Table 1 gives calculated values of density and volume per atom for 13 crystals of space group P3m1. The calculations used LAK and were run in VASP.

| crystal | density (g/cm³) | volume per atom (Å³) |
|---|---|---|
| GaAlN2 | 4.646 | 11.14 |
| ZnCd3Se2S2 | 4.830 | 26.85 |
| AlGaIn2As4 | 4.850 | 26.79 |
| AlGa5Sb6 | 4.977 | 30.75 |
| AlGa5N6 | 5.489 | 11.59 |
| AlAgTe2 | 5.697 | 28.42 |
| ScAlInN3 | 5.769 | 10.97 |
| CdHg2S3 | 6.184 | 27.29 |
| CdHg2Te3 | 6.552 | 37.86 |
| CdHg2Se3 | 6.672 | 31.13 |
| Hg2SeS | 7.189 | 29.58 |
| CuAuSn2 | 9.314 | 22.19 |
| NbWCN | 11.356 | 11.07 |

The volume per atom and the density do not appear to be related in any clear way in these data. Two quantities fix the density: mean atomic mass and volume per atom. The density is the first divided by the second. For mass in u and volume in Å³, the factor 1.6605 gives g/cm³.

A mean density of 5.238 g/cm³ is found for the 6 crystals that contain aluminium. The other crystals give a mean of 7.442 g/cm³. Across the table, the density is highest for NbWCN and lowest for GaAlN2. The two values are 11.356 g/cm³ and 4.646 g/cm³. Consider the series CdHg2S3 6.184 g/cm³, CdHg2Se3 6.672 g/cm³, CdHg2Te3 6.552 g/cm³, in which one element descends a group of the periodic table. The density follows no single direction from member to member.